For 13 crystals of two elements, the Poisson's ratio, elastic constant C13 and elastic constant C11 were calculated with SevenNet-0+D3(BJ) using SevenNet. The results are given in the table.

```
crystal  structure  Poisson's ratio  C13 (GPa)  C11 (GPa)
Sn3N4       P6_3/m           0.3828       69.2        148
CdS       wurtzite           0.3960       45.4         78
ZnSe        P6_3mc           0.3448       42.8         97
Sb2Te3        R-3m           0.3713       36.3         63
Sb2S3         R-3m           0.3602       34.2         65
Bi2Se3         R3m           0.3515       31.9         64
Bi2Te3         R3m           0.3738       27.9         50
InSe      P6_3/mmc           0.3771       16.4         60
InS       P6_3/mmc           0.3137       15.3         83
ZrSe2    CdI2 type           0.2734       14.2         91
ZnCl2     P4_2/nmc           0.2862       11.4         54
MgI2     CdI2 type           0.2910        6.2         41
MgBr2    CdI2 type           0.2679        4.4         56
```

For most pairs of crystals in the table, the one with the higher elastic constant C13 also has the higher Poisson's ratio. An exception is ZnSe: its elastic constant C13 is higher than that of InSe (42.8 GPa against 16.4 GPa), yet its Poisson's ratio is lower (0.3448 against 0.3771).